### Table of maximum gap near the Fermi level and maximum atomic spin moment for point defects in crystals that contain sulfur

The table listed the maximum gap near the Fermi level and maximum atomic spin moment of 6 point defects in crystals that contain sulfur, calculated with PBE in CP2K. The crystal structures had been relaxed beforehand with PBEsol.

| crystal | crystal structure | defect | max. gap near the Fermi level (eV) | max. spin moment of an atom (μB) |
|---|---|---|---|---|
| Cu2ZnSnS4 | I-4 | Zn-on-Sn antisite, cell of 32 atoms | 0.4 | 0.00 |
| BaPbS2 | R-3m | Sb-doped, cell of 28 atoms | 1.3 | 0.51 |
| Sc2SO2 | P6_3/mmc | Ti-doped, cell of 30 atoms | 1.7 | 0.93 |
| WSeS | – | P-doped, sheet, cell of 36 atoms | 1.5 | 0.37 |
| ZrPbS2F2 | – | Zr-on-Pb antisite, sheet, cell of 24 atoms | 1.5 | 1.49 |
| HfSeS | – | Se vacancy, sheet, cell of 35 atoms | 1.1 | 0.00 |

The table showed a tendency for crystals of larger maximum atomic spin moment to have a larger maximum gap near the Fermi level. The tendency did not hold for Sb-doped BaPbS2 and P-doped WSeS. With a larger maximum atomic spin moment (0.51 μB against 0.37 μB), Sb-doped BaPbS2 nevertheless had the smaller maximum gap near the Fermi level of the two (1.3 eV against 1.5 eV). Of the crystals listed, Ti-doped Sc2SO2 had the largest maximum gap near the Fermi level, 1.7 eV, and the Zn-on-Sn antisite in Cu2ZnSnS4 had the smallest maximum gap near the Fermi level, 0.4 eV.